Using CP2K 2026.2 with PBE, ionisation energy, band gap and electron affinity were computed for 13 films that contain arsenic, and these values make up the table below. Before these calculations, all structures were relaxed with a different method, PBEsol.

```
crystal           crystal structure    film  ionisation energy (eV)  band gap (eV)  electron affinity (eV)
AlAuAsBr(010)                    Cc  13.7 Å                   5.334           1.79                   3.540
ZnCdAsI(11-20)                  R3m   6.6 Å                   5.309           1.68                   3.628
Al2InAs3(11-20)                P3m1   4.1 Å                   5.539           1.82                   3.721
In3SbAsP(010)                  Imm2   4.4 Å                   4.807           1.01                   3.794
AlGa2In2As5(100)               Imm2   8.2 Å                   4.783           0.96                   3.822
Ga3SbAs2(11-20)                P3m1   8.2 Å                   4.746           0.83                   3.917
Ga5SbAs2P2(100)                Imm2   8.0 Å                   4.647           0.64                   4.010
AlGa4As5(100)                   I-4   9.0 Å                   4.870           0.82                   4.045
Al2Ga3Sb4As(100)               Imm2   4.3 Å                   4.947           0.83                   4.120
Al3InAs4(010)                    Cm  10.2 Å                   5.115           0.85                   4.264
GaInSbAs(11-20)                 R3m   6.5 Å                   4.646           0.21                   4.434
Si2As2O(010)                 Cmc2_1  12.6 Å                   5.109           0.54                   4.565
Al2GaAs3(11-20)                P3m1   6.0 Å                   5.277           0.25                   5.031
```

At the top of the range stands Al2GaAs3(11-20), with an electron affinity of 5.031 eV. At the bottom stands AlAuAsBr(010), with 3.540 eV. If the rows are compared pairwise, the one with the larger band gap usually has the smaller electron affinity. Al3InAs4(010) runs against this trend. Its band gap is larger than that of Ga5SbAs2P2(100) (0.85 eV against 0.64 eV), yet its electron affinity is larger (4.264 eV against 4.010 eV).